This table lists maximum atomic spin moment, formation energy and lattice parameter a for 11 crystals with the spinel structure. All values were calculated with r2SCAN in the unnamed code.

| crystal | max. spin moment of an atom (μB) | formation energy (eV/atom) | a (Å) |
|---|---|---|---|
| Cr2FeTe4 | 3.3 | −0.31 | 11.3517 |
| Cr2FeSe4 | 3.3 | −0.70 | 10.5027 |
| Cr2FeS4 | 3.3 | −0.95 | 9.9566 |
| In2CuO4 | 0.6 | −1.36 | 8.9236 |
| In2NiO4 | 1.6 | −1.43 | 8.9078 |
| Cr2FeO4 | 3.3 | −2.13 | 8.3488 |
| AlCo2O4 | 2.8 | −1.91 | 8.1736 |
| AlNi2O4 | 1.3 | −1.86 | 8.0914 |
| LiMn2O4 | 2.1 | −2.13 | 8.0662 |
| Co2NiO4 | 1.5 | −1.25 | 8.0127 |
| LiCo2O4 | 0.4 | −1.53 | 7.9253 |

The lattice parameters a mostly follow the maximum atomic spin moments. A crystal with a larger maximum atomic spin moment usually has a larger lattice parameter a. LiMn2O4 and In2CuO4 are one exception to this. The maximum atomic spin moment of LiMn2O4 is larger (2.1 μB against 0.6 μB). Its lattice parameter a is smaller (8.0662 Å against 8.9236 Å). The tendency also fails for AlCo2O4 and In2NiO4. AlCo2O4 has the larger maximum atomic spin moment of the two, with 2.8 μB compared to 1.6 μB. Its lattice parameter a of 8.1736 Å is nevertheless smaller than the 8.9078 Å of In2NiO4. The mean maximum atomic spin moment is 3.3 μB for the 4 crystals that contain chromium. For the remaining crystals it is 1.5 μB.